# Surface energy and mean nearest-neighbour distance for a set of films with (0001) faces

The table below lists the surface energy and mean nearest-neighbour distance of 11 films with (0001) faces, calculated with PET-OMat-S in UPET.

| crystal | crystal structure | film | surface energy (J/m²) | mean nearest-neighbour distance (Å) |
|---|---|---|---|---|
| NbCo3(0001) | P6_3/mmc | 6.2 Å | 2.4 | 2.517 |
| TaCo3(0001) | R-3m | 4.1 Å | 2.4 | 2.471 |
| VSi2(0001) | P6_422 | 8.4 Å | 2.0 | 2.466 |
| CoCu2(0001) | P-3m1 | 6.3 Å | 1.5 | 2.511 |
| Pd(0001) | hcp | 11.4 Å | 1.2 | 2.775 |
| Cu3Sn(0001) | P6_3/mmc | 6.5 Å | 1.0 | 2.636 |
| Ag(0001) | R-3m | 21.8 Å | 0.7 | 2.929 |
| Gd(0001) | hcp | 8.5 Å | 0.6 | 3.499 |
| Zn(0001) | hcp | 12.3 Å | 0.4 | 2.711 |
| In(0001) | hcp | 10.5 Å | 0.2 | 3.311 |
| In2S3(0001) | R-3c | 8.8 Å | 0.0 | 2.607 |

The largest mean nearest-neighbour distance in the table belongs to Gd(0001) and the smallest mean nearest-neighbour distance to VSi2(0001). In most cases, the crystals whose mean nearest-neighbour distance is larger are those whose surface energy is lower. One exception is Ag(0001), whose mean nearest-neighbour distance of 2.929 Å is larger than the 2.607 Å of In2S3(0001), whilst its surface energy, 0.7 J/m², is higher than 0.0 J/m². Cu3Sn(0001) (mean nearest-neighbour distance 2.636 Å, surface energy 1.0 J/m²) and In2S3(0001) (mean nearest-neighbour distance 2.607 Å, surface energy 0.0 J/m²) show that two crystals with nearly equal mean nearest-neighbour distance can differ clearly in surface energy.